We consider 11 crystals that contain strontium. Their density, volume per atom and density of states near the Fermi level, given in the table, are results of SCAN calculations carried out in VASP. The mean atomic mass is given for reference. It is determined by the formula rather than by the calculations.

<table>
<tr><th>crystal</th><th>density (g/cm³)</th><th>volume per atom (Å³)</th><th>DOS within 0.2 eV of the Fermi level (states/eV per atom)</th><th>mean atomic mass (u)</th></tr>
<tr><td>SrAl2Si2 (P-3m1)</td><td>2.91</td><td>22.5</td><td>0.090</td><td>40</td></tr>
<tr><td>BaSrTiNbO6 (F-43m)</td><td>5.88</td><td>13.0</td><td>0.216</td><td>46</td></tr>
<tr><td>K3Sr (Cu3Au type)</td><td>1.22</td><td>69.7</td><td>1.001</td><td>51</td></tr>
<tr><td>SrNb2PbO6 (P4/mmm)</td><td>7.11</td><td>13.5</td><td>0.334</td><td>58</td></tr>
<tr><td>BaSrHfNbO6 (F-43m)</td><td>7.17</td><td>13.7</td><td>0.221</td><td>59</td></tr>
<tr><td>SrMg2InGe (I4mm)</td><td>4.27</td><td>25.2</td><td>0.262</td><td>65</td></tr>
<tr><td>Sr3ZnO (Pm-3m)</td><td>4.19</td><td>27.3</td><td>0.911</td><td>69</td></tr>
<tr><td>Rb3Sr (Cu3Au type)</td><td>1.77</td><td>80.9</td><td>1.056</td><td>86</td></tr>
<tr><td>SrGa2Ag3 (P6/mmm)</td><td>7.45</td><td>20.5</td><td>0.459</td><td>92</td></tr>
<tr><td>Cs3Sr (Cu3Au type)</td><td>2.13</td><td>94.6</td><td>1.244</td><td>122</td></tr>
<tr><td>SrPb3 (Cu3Au type)</td><td>9.51</td><td>31.0</td><td>0.331</td><td>177</td></tr>
</table>

The density of states near the Fermi level ranges from 0.090 states/eV per atom for SrAl2Si2 to 1.244 states/eV per atom for Cs3Sr. On the whole, crystals with a higher density of states near the Fermi level also have a larger volume per atom. The tendency does not hold in every case. Compare SrNb2PbO6 and SrAl2Si2: the former has the higher density of states near the Fermi level (0.334 states/eV per atom against 0.090 states/eV per atom), but its volume per atom is smaller (13.5 Å³ against 22.5 Å³). A further exception should be recorded. Of SrGa2Ag3 and SrMg2InGe, it is SrGa2Ag3 that has the higher density of states near the Fermi level (0.459 states/eV per atom, compared with 0.262 states/eV per atom for SrMg2InGe). Nevertheless, its volume per atom is smaller, with 20.5 Å³ for SrGa2Ag3 and 25.2 Å³ for SrMg2InGe. These calculations say nothing about whether all of the crystals can be made. Some are purely hypothetical and exist only on paper.